Results for crystals that contain cobalt: net spin moment per atom and density of states near the Fermi level

The table lists the net spin moment per atom and density of states near the Fermi level of 7 crystals that contain cobalt, calculated with r2SCAN in the unnamed code.

```
crystal   structure  net moment per atom (μB)  DOS within 0.2 eV of the Fermi level (states/eV per atom)
CdCoO2       P4/nmm                      0.75                                                        0.4
FeCo      CsCl type                      2.41                                                        0.3
AlCoCuRu       P4mm                      0.55                                                        0.7
Co3InN        Pm-3m                      0.67                                                        0.3
CoAg           R-3m                      0.94                                                        0.5
CoCu      CsCl type                      0.90                                                        0.9
CoW       CsCl type                      1.16                                                        0.7
```

Of all entries, FeCo has the largest net spin moment per atom (2.41 μB). The smallest belongs to AlCoCuRu (0.55 μB). The data give no clear link between the density of states near the Fermi level and the net spin moment per atom.